The ionisation energy, electron affinity and band gap of films that contain aluminium

This table holds calculated values of the ionisation energy, electron affinity and band gap for 14 films that contain aluminium, obtained with HSE06@PBE in GPAW. A relaxation with PBEsol provides the crystal structures used here.

```json
[
  {"crystal": "Li4TaAlO6(010)", "crystal structure": "Amm2", "film": "5.2 Å", "ionisation energy (eV)": 6.42, "electron affinity (eV)": 1.252, "band gap (eV)": 5.170},
  {"crystal": "La2AlGaO6(100)", "crystal structure": "I4/m", "film": "10.8 Å", "ionisation energy (eV)": 7.35, "electron affinity (eV)": 2.369, "band gap (eV)": 4.976},
  {"crystal": "Al2GaN3(010)", "crystal structure": "Imm2", "film": "18.7 Å", "ionisation energy (eV)": 6.60, "electron affinity (eV)": 2.897, "band gap (eV)": 3.701},
  {"crystal": "AlGa2P3(100)", "crystal structure": "I-4m2", "film": "3.9 Å", "ionisation energy (eV)": 6.22, "electron affinity (eV)": 3.409, "band gap (eV)": 2.807},
  {"crystal": "AlIn3P4(11-20)", "crystal structure": "P3m1", "film": "4.1 Å", "ionisation energy (eV)": 6.14, "electron affinity (eV)": 3.389, "band gap (eV)": 2.753},
  {"crystal": "Al2GaAsP2(11-20)", "crystal structure": "P3m1", "film": "3.9 Å", "ionisation energy (eV)": 6.19, "electron affinity (eV)": 3.462, "band gap (eV)": 2.726},
  {"crystal": "AlAs(10-10)", "crystal structure": "wurtzite", "film": "10.4 Å", "ionisation energy (eV)": 5.76, "electron affinity (eV)": 3.524, "band gap (eV)": 2.233},
  {"crystal": "Al2InAs2P(100)", "crystal structure": "I-4m2", "film": "4.1 Å", "ionisation energy (eV)": 5.68, "electron affinity (eV)": 3.449, "band gap (eV)": 2.229},
  {"crystal": "Al3AsP2(010)", "crystal structure": "Imm2", "film": "11.7 Å", "ionisation energy (eV)": 5.95, "electron affinity (eV)": 4.222, "band gap (eV)": 1.726},
  {"crystal": "Al3SbAsP(010)", "crystal structure": "Cm", "film": "8.2 Å", "ionisation energy (eV)": 5.71, "electron affinity (eV)": 3.990, "band gap (eV)": 1.717},
  {"crystal": "Al2GaInP4(010)", "crystal structure": "Cm", "film": "9.8 Å", "ionisation energy (eV)": 5.94, "electron affinity (eV)": 4.227, "band gap (eV)": 1.710},
  {"crystal": "AlIn2N3(010)", "crystal structure": "Imm2", "film": "20.3 Å", "ionisation energy (eV)": 5.90, "electron affinity (eV)": 4.355, "band gap (eV)": 1.550},
  {"crystal": "Al3Sb2P(100)", "crystal structure": "Imm2", "film": "8.4 Å", "ionisation energy (eV)": 5.50, "electron affinity (eV)": 3.969, "band gap (eV)": 1.530},
  {"crystal": "AlGaInAs3(110)", "crystal structure": "C222_1", "film": "16.5 Å", "ionisation energy (eV)": 4.96, "electron affinity (eV)": 4.193, "band gap (eV)": 0.766}
]
```

The band gap ranges from 0.766 eV for AlGaInAs3(110) to 5.170 eV for Li4TaAlO6(010). In most cases, a crystal with a larger electron affinity has a smaller band gap. Al3AsP2(010) and Al3Sb2P(100) go against this tendency: Al3AsP2(010) has the larger electron affinity (4.222 eV against 3.969 eV), yet its band gap is larger (1.726 eV against 1.530 eV).